Selenium-doped crystals: calculated substitution energy, gap between filled and empty levels and change in volume per atom

The table below lists the substitution energy, gap between filled and empty levels and change in volume per atom of 17 selenium-doped crystals, all calculated with PBEsol in the unnamed plane-wave code.

| crystal | crystal structure | defect | substitution energy (eV) | gap between filled and empty levels (eV) | change in volume (%) |
|---|---|---|---|---|---|
| GeN2 | Pa-3 | Se-doped, cell of 24 atoms | 5.709 | 0.00 | 10.74 |
| MgWO4 | P2/c | Se-doped, cell of 24 atoms | 5.222 | 1.89 | 11.38 |
| SiO2 | P1 | Se-doped, cell of 60 atoms | 4.288 | 4.34 | 1.48 |
| Na3InP2O8 | C2/m | Se-doped, cell of 42 atoms | 4.035 | 2.96 | 4.50 |
| InCuO2 | R-3m | Se-doped, cell of 28 atoms | 3.155 | 0.40 | 4.73 |
| AgBC4N4 | P-43m | Se-doped, cell of 40 atoms | 3.016 | 0.00 | 3.21 |
| ZnCN2 | I-42d | Se-doped, cell of 32 atoms | 2.617 | 0.67 | 4.71 |
| CuInS2 | I-42d | Se-doped, cell of 32 atoms | 2.208 | 0.00 | 2.03 |
| ZnSnP2 | I-42d | Se-doped, cell of 40 atoms | 2.136 | 0.80 | -0.04 |
| TlAg2I3 | Cmcm | Se-doped, cell of 24 atoms | 1.586 | 0.19 | -1.56 |
| HgTe | zinc blende | Se-doped, cell of 32 atoms | 1.468 | 0.00 | 0.05 |
| Cu4SnP10 | R3m | Se-doped, cell of 30 atoms | 0.758 | 0.00 | 0.21 |
| NbP | I4_1md | Se-doped, cell of 36 atoms | 0.484 | 0.00 | 0.63 |
| CaZrS3 | Pnma | Se-doped, cell of 40 atoms | 0.482 | 0.39 | 0.62 |
| CdSiAs2 | I-42d | Se-doped, cell of 32 atoms | 0.372 | 0.00 | 0.84 |
| In2S3 | R-3c | Se-doped, cell of 40 atoms | 0.269 | 0.37 | 0.71 |
| MgCd5S6 | P3m1 | Se-doped, cell of 36 atoms | 0.200 | 1.20 | 0.73 |

The substitution energy and the change in volume per atom broadly rise together. Where the substitution energy is higher, the change in volume per atom is usually larger too. Comparing Se-doped TlAg2I3 with Se-doped MgCd5S6 shows a departure from the tendency: Se-doped TlAg2I3 has the higher substitution energy (1.586 eV versus 0.200 eV) but the smaller change in volume per atom (-1.56 % versus 0.73 %). The defects are neutral, and their energies refer to atoms exchanged with the pure elements.